## Computed density and volume per atom, crystals that contain oxygen

This table gives calculated density and volume per atom of 11 crystals that contain oxygen. The calculations were done with PBE+D3 in SIESTA 5.4.2. Mean atomic mass follows from the formula alone and is not a result of the calculations.

| crystal | mean atomic mass (u) | density (g/cm³) | volume per atom (Å³) |
|---|---|---|---|
| LiAlO2 (P4/mmm) | 16.48 | 3.617 | 7.56 |
| SiO2 (fluorite) | 20.03 | 4.125 | 8.06 |
| Na2SiO3 (Cmc2_1) | 20.34 | 2.611 | 12.94 |
| CaAs2O6 (P-31m) | 31.77 | 4.368 | 12.08 |
| MgZn2CdSi2O8 (C2/m) | 32.26 | 5.144 | 10.41 |
| ZnCdSiO4 (Imma) | 38.55 | 5.817 | 11.01 |
| MgZn2CdO4 (P4mm) | 41.43 | 6.305 | 10.91 |
| La2AlGaO6 (C2/m) | 47.05 | 6.770 | 11.54 |
| LaGaO3 (Imma) | 51.33 | 7.048 | 12.09 |
| LuInO3 (P6_3/mmc) | 67.56 | 7.898 | 14.20 |
| LaIO (P4/nmm) | 93.94 | 5.924 | 26.33 |

No crystal in the table exceeds the volume per atom of LaIO, 26.33 Å³, and none falls below that of LiAlO2, 7.56 Å³. In general, the mean atomic mass increases with the volume per atom, though not in every case. Na2SiO3 and MgZn2CdO4 go against this. Na2SiO3 has the larger volume per atom (12.94 Å³ against 10.91 Å³), yet its mean atomic mass, 20.34 u, is lower than that of MgZn2CdO4, 41.43 u. A further case is CaAs2O6 against ZnCdSiO4. Although CaAs2O6 has the larger volume per atom (12.08 Å³ versus 11.01 Å³), its mean atomic mass is lower, at 31.77 u compared with 38.55 u for ZnCdSiO4. The 3 crystals that contain lanthanum have a mean volume per atom of 16.65 Å³, the others one of 10.90 Å³.